**Worked example: linear thermal expansion coefficient at 300 K, Young's modulus, density and mean nearest-neighbour distance of crystals that contain gallium**

Consider the following 8 crystals that contain gallium. Their linear thermal expansion coefficient at 300 K, Young's modulus, density and mean nearest-neighbour distance were calculated using VASP at the PBEsol level, and the results are given in the table.

| crystal | structure | linear thermal expansion at 300 K (×10⁻⁶/K) | Young's modulus (GPa) | density (g/cm³) | mean nearest-neighbour distance (Å) |
|---|---|---|---|---|---|
| YGa | Cmcm | 10.68 | 113 | 5.7 | 2.8001 |
| NaGaSe2 | R-3m | 20.61 | 68 | 4.9 | 2.7001 |
| AlGaAu | half-Heusler | 11.95 | 80 | 8.9 | 2.6066 |
| AlGaCdS4 | I-4 | 7.49 | 58 | 3.6 | 2.3033 |
| GaB3As4 | P-43m | 4.99 | 213 | 5.3 | 2.1496 |
| Ga4SbN3 | P-43m | 6.83 | 109 | 6.1 | 2.1023 |
| Ga4PN3 | P-43m | 5.11 | 206 | 5.5 | 2.0316 |
| GaInN2 | P-4m2 | 4.05 | 192 | 6.6 | 2.0142 |

Crystals with a larger linear thermal expansion coefficient at 300 K tend, on the whole, to have a lower Young's modulus. This does not hold for every pair. Although the linear thermal expansion coefficient at 300 K of AlGaAu (11.95 ×10⁻⁶/K) is larger than that of AlGaCdS4 (7.49 ×10⁻⁶/K), the Young's modulus of AlGaAu is higher: 80 GPa against 58 GPa. If we group together the 3 crystals that contain nitrogen, their Young's moduli average 169 GPa. The other crystals average 106 GPa.